### Table: maximum zone-centre phonon frequency without LO shift and elastic constant C12 of crystals of space group Pm-3m that contain carbon

Values of maximum zone-centre phonon frequency without LO shift and elastic constant C12 were calculated for 13 crystals of space group Pm-3m that contain carbon using PBEsol in GPAW and are tabulated here.

```
crystal,"max. phonon at Γ, no LO shift (cm⁻¹)",C12 (GPa)
AlFe3C,711,45.6
Ti3AuC,707,82.2
GaFe3C,697,135.9
AlCo3C,687,133.0
Ti3TaC4,658,126.6
Hf3AlC,635,81.5
Hf3TaC4,609,110.7
InFe3C,608,126.4
Sc3SnC,520,42.4
Sc3AlC,464,42.1
Sc3TlC,464,42.1
Lu3TlC,392,34.5
Y3TlC,324,33.7
```

At 135.9 GPa, the elastic constant C12 of GaFe3C is the highest in the set. The elastic constant C12 of Y3TlC, 33.7 GPa, is the lowest. The maximum zone-centre phonon frequency without LO shift mostly increases along with the elastic constant C12, with some exceptions. Ti3TaC4 is an exception to this: its elastic constant C12 is higher than that of AlFe3C (126.6 GPa against 45.6 GPa), yet its maximum zone-centre phonon frequency without LO shift is lower (658 cm⁻¹ against 711 cm⁻¹). AlCo3C and Ti3AuC also run against the tendency. The elastic constant C12 of AlCo3C is higher, at 133.0 GPa compared with 82.2 GPa, but its maximum zone-centre phonon frequency without LO shift, 687 cm⁻¹, is lower than that of Ti3AuC (707 cm⁻¹). Crystals that contain thallium, 3 in total, average 36.8 GPa in elastic constant C12, compared with 92.6 GPa for the remaining ones.